Results for maximum zone-centre phonon frequency without LO shift, longitudinal speed of sound, Drude plasma energy and formation energy of crystals that contain silver

The table below lists the maximum zone-centre phonon frequency without LO shift, longitudinal speed of sound, Drude plasma energy and formation energy of 14 crystals that contain silver. All values were calculated with PBEsol using the unnamed plane-wave code.

```
crystal   structure  max. phonon at Γ, no LO shift (cm⁻¹)  longitudinal speed of sound (km/s)  Drude plasma energy (eV)  formation energy (eV/atom)
YAg2B2C      I4/mmm                                  1447                               5.614                      4.96                      -0.110
LaAg3B2      P6/mmm                                   445                               4.857                      5.49                       0.348
Ti2AlAg        P3m1                                   322                               5.764                      2.62                      -0.119
TiAlAg         I4mm                                   308                               5.693                      3.75                      -0.241
AgIrRuMo       P3m1                                   262                               5.176                      6.12                       0.166
TiGa2Ag      P4/mmm                                   252                               4.985                      4.55                      -0.334
Cu2AgIr        P3m1                                   246                               4.659                      6.81                       0.181
AgRu3        I4/mmm                                   230                               6.082                      6.22                       0.538
CuAg2Rh      P4/mmm                                   217                               4.583                      5.92                       0.217
CuAg           Pmmn                                   209                               4.267                      8.63                       0.125
Ag3Pt          Pmmm                                   186                               3.986                      6.43                       0.009
InAg2Au       P-3m1                                   169                               3.288                      8.01                       0.014
InAg5           R32                                   168                               3.777                      7.40                      -0.054
AgAu         P4/mmm                                   165                               3.585                      8.37                      -0.064
```

The highest Drude plasma energy in the table is found for CuAg (8.63 eV), and the lowest Drude plasma energy for Ti2AlAg (2.62 eV). As a rule, though not without exceptions, the crystals with the higher Drude plasma energies are those with the lower maximum zone-centre phonon frequencies without LO shift.

The tendency does not hold for CuAg and InAg5. Here CuAg has the higher Drude plasma energy (8.63 eV, against 7.40 eV for InAg5), but its maximum zone-centre phonon frequency without LO shift, 209 cm⁻¹, is higher than the 168 cm⁻¹ found for InAg5. YAg2B2C and Ti2AlAg constitute a further case in which the tendency is not obeyed. Despite the higher Drude plasma energy of YAg2B2C (4.96 eV, as against 2.62 eV), the maximum zone-centre phonon frequency without LO shift calculated for YAg2B2C, 1447 cm⁻¹, is higher than the 322 cm⁻¹ of Ti2AlAg. Averaged over the 3 crystals that contain titanium, the Drude plasma energy amounts to 3.64 eV. For the rest of the table the corresponding mean is 6.76 eV.